## Tin-doped crystals and their change in volume per atom and distance to the site's neighbours

We calculated the change in volume per atom and distance to the site's neighbours of 15 tin-doped crystals. The method was HSE06. The calculations ran in the unnamed plane-wave code.

```
crystal   crystal structure                      defect  change in volume (%)  mean distance to neighbours (Å)
Si2N2O               Cmc2_1  Sn-doped, cell of 40 atoms                 2.540                             1.96
LaVO4                P2_1/c  Sn-doped, cell of 24 atoms                 2.976                             1.97
SiC                     R3m  Sn-doped, cell of 40 atoms                 2.404                             2.07
WSi4C5                  R3m  Sn-doped, cell of 40 atoms                 2.103                             2.09
ZrO2                 Pca2_1  Sn-doped, cell of 24 atoms                 0.767                             2.16
Cr3Si                 Pm-3n  Sn-doped, cell of 32 atoms                 3.182                             2.68
TiAlCu2             Heusler  Sn-doped, cell of 32 atoms                 1.485                             2.69
TiSe              NiAs type  Sn-doped, cell of 36 atoms                 4.838                             2.75
AgPt3            Cu3Au type  Sn-doped, cell of 32 atoms                 0.447                             2.80
TiAl3            Cu3Au type  Sn-doped, cell of 32 atoms                 1.577                             2.87
Ag                 P6_3/mmc  Sn-doped, cell of 36 atoms                 0.483                             2.96
Ti5Al2C3               R-3m  Sn-doped, cell of 40 atoms                 0.566                             2.99
GaTe              rock salt  Sn-doped, cell of 54 atoms                 0.989                             3.04
PbS               rock salt  Sn-doped, cell of 32 atoms                 0.801                             3.08
SrCaSb               I4/mmm  Sn-doped, cell of 30 atoms                 0.077                             3.40
```

The change in volume per atom and the distance to the site's neighbours tend to move in opposite directions. There may be exceptions. Compare Sn-doped TiSe with Sn-doped SiC. Sn-doped TiSe has a change in volume per atom of 4.838 %, Sn-doped SiC one of 2.404 %. Still, Sn-doped TiSe has a larger distance to the site's neighbours, with 2.75 Å against 2.07 Å. Averaged over the 4 crystals that contain silicon, the change in volume per atom is 2.557 %. Averaged over the others, it is 1.364 %. The largest change in volume per atom in the table belongs to Sn-doped TiSe, at 4.838 %. The smallest belongs to Sn-doped SrCaSb, at 0.077 %.